Calculated values of distance to the site's neighbours and maximum gap near the Fermi level are given below for 10 zirconium-doped crystals. All calculations were performed with LDA in VASP.

```
crystal    crystal structure                      defect  mean distance to neighbours (Å)  max. gap near the Fermi level (eV)
LiNbO3                   R3c  Zr-doped, cell of 40 atoms                           2.0690                               3.398
SnPbBi2O6                 R3  Zr-doped, cell of 40 atoms                           2.1205                               2.073
K2TaNbO6              P4/mmm  Zr-doped, cell of 40 atoms                           2.0597                               1.533
ScIn3O6                   R3  Zr-doped, cell of 40 atoms                           2.1044                               2.156
ScInCu2O4              P-3m1  Zr-doped, cell of 32 atoms                           2.1058                               1.063
Li2NbBiO6                 R3  Zr-doped, cell of 40 atoms                           2.0868                               1.812
HfTiO4               P-42_1m  Zr-doped, cell of 24 atoms                           2.0686                               2.421
HfTiMn2O6                 R3  Zr-doped, cell of 40 atoms                           2.0959                               0.618
Hf2SiSnO8              I-4m2  Zr-doped, cell of 48 atoms                           1.9146                               3.700
HfSiO4              I4_1/amd  Zr-doped, cell of 36 atoms                           2.1761                               4.880
```

No consistent tendency links the distance to the site's neighbours to the maximum gap near the Fermi level among the listed crystals.